Here we turn to 9 sheets that contain titanium. Their mean nearest-neighbour distance, energy above the bulk and work function, as calculated with rev-vdW-DF2 in VASP, are listed in the table that follows.

```
crystal	form	mean nearest-neighbour distance (Å)	energy above the bulk (J/m²)	work function (eV)
TiSnSe3S	single layer	2.5322	0.3	5.90
Hf2TiSe6	2 layers	2.6130	0.3	5.51
HfTiSe2S2	2 layers	2.4992	0.4	5.67
TiSeS	single layer	2.4594	0.4	5.63
TiPbTe3	single layer	2.8768	0.4	5.10
Ti2PTe2	2 layers	2.5954	0.4	5.15
TiSe2	4 layers	2.5541	0.4	5.54
ZrTiTe4	2 layers	2.8095	0.4	5.11
TiTe2	2 layers	2.7921	0.4	5.08
```

- We can see a general tendency here: where the work function is larger, the mean nearest-neighbour distance is mostly smaller.
- TiSnSe3S is one case that doesn't fit. Its work function of 5.90 eV is larger than the 5.63 eV of TiSeS. Its mean nearest-neighbour distance of 2.5322 Å is larger than the 2.4594 Å of TiSeS.
- In the table, TiSnSe3S has the largest work function and TiTe2 the smallest, with values of 5.90 eV and 5.08 eV respectively.